## Computed formation energy, density and volume per atom across crystals of space group Pmmm that contain tungsten

Below are 20 crystals of space group Pmmm that contain tungsten with their formation energy, density and volume per atom, as calculated in VASP 6.6.1 with r2SCAN. The mean atomic mass column is taken from the formula rather than from the calculations.

| crystal | formation energy (eV/atom) | density (g/cm³) | mean atomic mass (u) | volume per atom (Å³) |
|---|---|---|---|---|
| TiNbAl12W2 | -0.3267 | 5.69 | 52.01 | 15.185 |
| Ti2VWSi4 | -0.3115 | 6.55 | 55.36 | 14.044 |
| ZrTi2WSi4 | -0.3238 | 6.55 | 60.39 | 15.306 |
| WSi2GeO8 | -2.2591 | 6.65 | 36.72 | 9.170 |
| Ti3WSi2Ge2 | -0.2834 | 7.25 | 66.11 | 15.146 |
| TiNbW2O8 | -2.4887 | 7.88 | 53.04 | 11.182 |
| WSiO4 | -2.2880 | 7.90 | 45.99 | 9.671 |
| Ru3WO8 | -1.4441 | 7.94 | 51.25 | 10.722 |
| Ta2NbWO8 | -2.5999 | 9.13 | 63.89 | 11.617 |
| VWB4 | -0.4135 | 9.27 | 46.34 | 8.297 |
| HfWO4 | -2.7877 | 9.91 | 71.05 | 11.902 |
| TaWO4 | -2.3900 | 10.36 | 71.46 | 11.450 |
| NbWMo6 | -0.0451 | 11.08 | 106.56 | 15.976 |
| Ta3WC4 | -0.4795 | 14.68 | 96.84 | 10.955 |
| TiTaW2 | -0.0004 | 15.05 | 149.12 | 16.452 |
| AgPtW3Mo3 | 0.2499 | 15.11 | 142.79 | 15.688 |
| TaNbW2 | -0.0506 | 15.84 | 160.38 | 16.809 |
| Ta3NbW4 | -0.0719 | 16.86 | 171.39 | 16.875 |
| TiTaW6 | -0.0652 | 17.13 | 166.48 | 16.142 |
| Ta3AgPtW3 | 0.0722 | 17.41 | 174.66 | 16.661 |

On the whole, the mean atomic mass and the volume per atom go up together: a higher mean atomic mass tends to come with a larger volume per atom. Ta3WC4 and TiNbAl12W2 go the other way. Although the mean atomic mass of Ta3WC4 (96.84 u) is higher than that of TiNbAl12W2 (52.01 u), the volume per atom of Ta3WC4 (10.955 Å³) is smaller than that of TiNbAl12W2 (15.185 Å³). With a mean atomic mass of 52.01 u for TiNbAl12W2 and 51.25 u for Ru3WO8, the two are almost equal there, yet the volume per atom is 15.185 Å³ against 10.722 Å³. The volume per atom ranges from 8.297 Å³ for VWB4 up to 16.875 Å³ for Ta3NbW4.